Table of surface energy and band gap for films that contain antimony

These are calculated values, not measured ones: surface energy and band gap for 15 films that contain antimony, computed with PBEsol using GPAW 26.7.0 with local orbitals.

\begin{tabular}{lrrrr}
\hline
crystal & crystal structure & film & surface energy (J/m²) & band gap (eV) \\
\hline
Bi2Sb2Te5Se(010) & Cm & 8.6 Å & 0.52 & 0.363 \\
GaSb(110) & zinc blende & 8.6 Å & 0.57 & 0.591 \\
In2SbAs(010) & Cm & 8.5 Å & 0.49 & 0.000 \\
LiSbTe2(100) & P-42\_1m & 14.6 Å & 0.24 & 0.567 \\
FeSb2(010) & Pnnm & 9.7 Å & 1.37 & 0.000 \\
AlGa2SbAs2(010) & Imm2 & 6.2 Å & 0.71 & 0.000 \\
Rb2SbBr6(111) & Fm-3m & 12.3 Å & 0.12 & 0.000 \\
SbSe3(100) & P4/mmm & 11.6 Å & 0.25 & 0.000 \\
AlGaInBiSb4(100) & I-4 & 12.8 Å & 0.31 & 0.578 \\
In2SbP(11-20) & R3m & 8.8 Å & 0.48 & 1.002 \\
InCo2Sb(100) & P2\_1 & 4.9 Å & 1.06 & 0.000 \\
Al3Sb2P(100) & Imm2 & 10.5 Å & 0.71 & 0.619 \\
In3Sb2As(10-10) & P-3m1 & 3.5 Å & 0.58 & 0.000 \\
CdAgSb(110) & half-Heusler & 6.9 Å & 0.71 & 0.000 \\
Ga3SbAs2(010) & Imm2 & 18.6 Å & 0.72 & 0.556 \\
\hline
\end{tabular}

In this table the surface energy and the band gap show no clear relation.